The 9 films that contain potassium in the table below are compared by their surface energy and work function. Every entry is a calculated value, obtained with r2SCAN as implemented in VASP 6.6.1.

```
crystal	crystal structure	film	surface energy (J/m²)	work function (eV)
KHg2(100)	Imma	7.6 Å	0.30	2.92
KNi2Se2(101)	I4/mmm	7.4 Å	0.40	4.01
KNi2Sb2P2(100)	Immm	12.6 Å	0.84	3.84
K2PbPCl(100)	Cmmm	6.5 Å	0.06	2.46
KCrS2(11-20)	R-3m	3.6 Å	0.43	3.46
KSnAs(10-10)	P6_3mc	14.2 Å	0.65	3.40
KBiS2(10-10)	R-3m	6.0 Å	0.76	2.86
KLaNb2O6(100)	I-42m	11.3 Å	1.33	2.80
K2Au3(100)	Immm	7.3 Å	0.46	3.18
```

The spread in work function is bounded by K2PbPCl(100), at 2.46 eV, and KNi2Se2(101), at 4.01 eV. Knowing the work function of one of these crystals says little about its surface energy.